Density of states near the Fermi level, mean nearest-neighbour distance, density and formation energy of crystals of space group P4/mmm

This table covers 19 crystals of space group P4/mmm. Their density of states near the Fermi level, mean nearest-neighbour distance, density and formation energy were calculated with r2SCAN+rVV10 using the unnamed plane-wave code.

| crystal | DOS within 0.2 eV of the Fermi level (states/eV per atom) | mean nearest-neighbour distance (Å) | density (g/cm³) | formation energy (eV/atom) |
|---|---|---|---|---|
| Sr2ZrNbO6 | 0.23 | 2.20 | 5.55 | -3.357 |
| Sr2TiFeO6 | 0.09 | 2.07 | 5.43 | -2.934 |
| TiFePb2O6 | 0.09 | 2.08 | 8.68 | -1.986 |
| Al3NiRh2 | 0.39 | 2.53 | 7.55 | -0.976 |
| TaNbC2 | 0.32 | 2.23 | 11.12 | -0.732 |
| Al4Ni3Ag | 0.32 | 2.49 | 6.42 | -0.474 |
| GaRh5P | 0.67 | 2.46 | 10.57 | -0.457 |
| GaNi5P | 0.17 | 2.29 | 8.39 | -0.456 |
| In2Rh | 0.46 | 2.73 | 8.82 | -0.410 |
| Al3NiCu2 | 0.21 | 2.51 | 5.96 | -0.372 |
| Al3Co2Ag | 0.47 | 2.50 | 6.63 | -0.355 |
| Ti5Ni3 | 0.96 | 2.59 | 6.11 | -0.295 |
| NiIrSn4 | 0.28 | 2.70 | 9.81 | -0.246 |
| Ti2InW | 0.58 | 2.77 | 9.50 | -0.234 |
| Al3NiAg2 | 0.19 | 2.62 | 6.79 | -0.217 |
| Ta3WMo2 | 0.70 | 2.78 | 15.36 | -0.166 |
| Al3Cu2Ag | 0.31 | 2.61 | 6.21 | -0.097 |
| InNiCu2 | 0.45 | 2.61 | 9.47 | -0.026 |
| In2Co | 0.63 | 2.65 | 8.44 | 0.042 |

In this set the mean nearest-neighbour distance is largest for Ta3WMo2 (2.78 Å) and smallest for Sr2TiFeO6 (2.07 Å). A larger mean nearest-neighbour distance goes, on the whole, with a higher formation energy. Compared with Al3Cu2Ag, In2Rh has a larger mean nearest-neighbour distance, 2.73 Å against 2.61 Å. Even so, its formation energy of -0.410 eV/atom is lower than that of Al3Cu2Ag, -0.097 eV/atom.